# Work function, surface energy and mean nearest-neighbour distance of films with (0001) faces

The table lists the work function, surface energy and mean nearest-neighbour distance of 9 films with (0001) faces. All values were calculated with LDA in SIESTA.

| crystal | crystal structure | film | work function (eV) | surface energy (J/m²) | mean nearest-neighbour distance (Å) |
|---|---|---|---|---|---|
| Mg(0001) | hcp | 7.7 Å | 3.47 | 0.73 | 3.131 |
| Rh2O3(0001) | R-3c | 4.7 Å | 5.45 | 1.78 | 1.930 |
| Sb(0001) | R-3m | 14.7 Å | 4.36 | 0.38 | 2.919 |
| Rh(0001) | hcp | 6.5 Å | 5.55 | 2.75 | 2.628 |
| Ni3S2(0001) | R32 | 4.7 Å | 5.50 | 1.85 | 2.163 |
| Cu(0001) | hcp | 16.6 Å | 5.21 | 2.17 | 2.479 |
| In3Ni2(0001) | P-3m1 | 5.3 Å | 4.47 | 1.39 | 2.627 |
| CoNi2(0001) | CdI2 type | 12.0 Å | 4.99 | 2.82 | 2.392 |
| Ni3Sn(0001) | P6_3/mmc | 6.3 Å | 4.82 | 2.07 | 2.496 |

CoNi2(0001) has the highest surface energy in the table, at 2.82 J/m². Sb(0001) has the lowest surface energy, at 0.38 J/m². Crystals with a higher surface energy mostly have a larger work function as well. This is a trend, not a strict rule. Compare CoNi2(0001) with Ni3S2(0001). The surface energy is higher for CoNi2(0001) (2.82 J/m²) than for Ni3S2(0001) (1.85 J/m²). But the work function of CoNi2(0001) (4.99 eV) is smaller than that of Ni3S2(0001) (5.50 eV).